Calculated bulk modulus and Young's modulus of crystals of two elements

Below are HSE06 values of bulk modulus and Young's modulus for 13 crystals of two elements, all calculated with the unnamed code.

| crystal | bulk modulus (GPa) | Young's modulus (GPa) |
|---|---|---|
| VN (WC type) | 385.32 | 717 |
| Ir3Ge (I4/mcm) | 322.62 | 362 |
| NiMo3 (Pm-3n) | 275.88 | 301 |
| Ta3Pt (Pm-3n) | 243.69 | 302 |
| V2Co (I4/mcm) | 236.18 | 145 |
| Ta3Pd (Pm-3n) | 222.21 | 261 |
| Mn2Al (I4/mmm) | 211.63 | 349 |
| AlPd3 (I4/mcm) | 167.42 | 149 |
| AlPd (CsCl type) | 166.27 | 158 |
| ScN (zinc blende) | 152.30 | 136 |
| Y2O3 (Pnma) | 151.32 | 190 |
| PtGe2 (Pnnm) | 134.40 | 167 |
| AlCu2 (I4/mmm) | 126.57 | 119 |

- Of all entries, VN has the highest Young's modulus, at 717 GPa, and AlCu2 the lowest Young's modulus, at 119 GPa.
- Across the table, a higher bulk modulus and a higher Young's modulus generally occur together.
- Exceptions exist. One is V2Co, whose bulk modulus of 236.18 GPa is higher than the 151.32 GPa of Y2O3, while its Young's modulus of 145 GPa is lower than the 190 GPa of Y2O3.